### Data on densities of states near the Fermi level for crystals of three elements

This table contains calculated densities of states near the Fermi level for 9 crystals of three elements. Method: WC. Program: ABINIT. All structures had been relaxed with r2SCAN before these calculations. Unlike the other quantities, the mean atomic mass requires no calculation beyond the formula.

| crystal | structure | DOS within 0.2 eV of the Fermi level (states/eV per atom) | mean atomic mass (u) |
|---|---|---|---|
| YInAu2 | Heusler | 0.426 | 149 |
| TaPbS2 | P6_3/mmc | 0.328 | 113 |
| MgAlIr2 | Heusler | 0.310 | 109 |
| BaTiSe3 | cubic perovskite | 0.381 | 84 |
| Sr3MgO | Pm-3m | 0.758 | 61 |
| ZrMoN2 | P4/mmm | 0.662 | 54 |
| Ti3MoN2 | Imm2 | 0.719 | 45 |
| CrReO6 | P4/mmm | 0.289 | 42 |
| CrMoO6 | P4/mmm | 0.481 | 30 |

- No clear relation between density of states near the Fermi level and mean atomic mass is seen in this table.
- Across the table, the density of states near the Fermi level ranges from 0.289 states/eV per atom for CrReO6 to 0.758 states/eV per atom for Sr3MgO.
- Averaged over the 3 crystals that contain molybdenum, the density of states near the Fermi level is 0.621 states/eV per atom. Over the others it is 0.415 states/eV per atom.